Crystals of three elements: density, band gap and maximum zone-centre phonon frequency without LO shift

This entry records calculated density, band gap and maximum zone-centre phonon frequency without LO shift for 10 crystals of three elements. All values were obtained with r2SCAN as implemented in the unnamed code.

| crystal | density (g/cm³) | band gap (eV) | max. phonon at Γ, no LO shift (cm⁻¹) |
|---|---|---|---|
| In4CuAg (I422) | 8.335 | 0.0 | 184.1 |
| Ni2AsBr (P-4m2) | 6.110 | 0.0 | 327.9 |
| GaInSb2 (P3m1) | 5.548 | 0.0 | 206.9 |
| CeRu4P12 (Im-3) | 5.809 | 0.3 | 423.8 |
| Bi2SeO2 (I4/mmm) | 9.433 | 0.8 | 433.6 |
| SnPbO3 (R3m) | 8.986 | 2.0 | 651.1 |
| TaNO (P2_1/c) | 10.949 | 2.3 | 844.9 |
| Ca2SeS (P-6m2) | 2.645 | 3.0 | 231.0 |
| CaSeO4 (I4_1/a) | 4.091 | 4.5 | 865.4 |
| AlHO2 (Pmn2_1) | 3.532 | 6.9 | 2728.6 |

The highest maximum zone-centre phonon frequency without LO shift in the table belongs to AlHO2, at 2728.6 cm⁻¹. The lowest belongs to In4CuAg, at 184.1 cm⁻¹. In most cases, a crystal with a larger band gap also has a higher maximum zone-centre phonon frequency without LO shift. Ca2SeS and Bi2SeO2 run against this tendency. Ca2SeS has the larger band gap of the two (3.0 eV against 0.8 eV), yet its maximum zone-centre phonon frequency without LO shift is lower (231.0 cm⁻¹ against 433.6 cm⁻¹). Of the crystals in the table, 5 contain oxygen. Their mean maximum zone-centre phonon frequency without LO shift is 1104.7 cm⁻¹, while that of the other crystals is 274.7 cm⁻¹.